Band gaps of crystals of space group Cc

The table below lists the band gaps of 10 crystals of space group Cc, calculated with PBEsol in SIESTA. All calculations started from structures that had been relaxed with PBE. We did not compute the mean atomic mass. It was obtained from the chemical formula.

```
crystal	band gap (eV)	mean atomic mass (u)
Cs5KZnSe4	1.52	98.6
AlIn2As3	0.26	80.2
Al2GaInSb2As2	0.18	79.0
Ga3As2P	0.68	65.0
Ga3P2N	0.89	47.5
Ga2S3	1.54	47.1
Na3WN3	1.69	42.1
SnSiO4	3.00	35.1
Ge2SiN4	2.41	32.8
Si2GeN4	3.22	26.4
```

The largest band gap in the table was found for Si2GeN4, at 3.22 eV. The smallest band gap was that of Al2GaInSb2As2, at 0.18 eV. Crystals with a larger band gap mostly had a lower mean atomic mass, though not in every case. An exception to this was found in Cs5KZnSe4 compared with Al2GaInSb2As2: 1.52 eV against 0.18 eV for the band gap, which is larger for Cs5KZnSe4, but 98.6 u against 79.0 u for the mean atomic mass, which is higher for Cs5KZnSe4. For the 3 crystals that contain silicon, the mean band gap came to 2.88 eV, compared with 0.97 eV for the others. Although their band gaps were close, 1.52 eV for Cs5KZnSe4 and 1.54 eV for Ga2S3, the mean atomic mass differed clearly: 98.6 u against 47.1 u.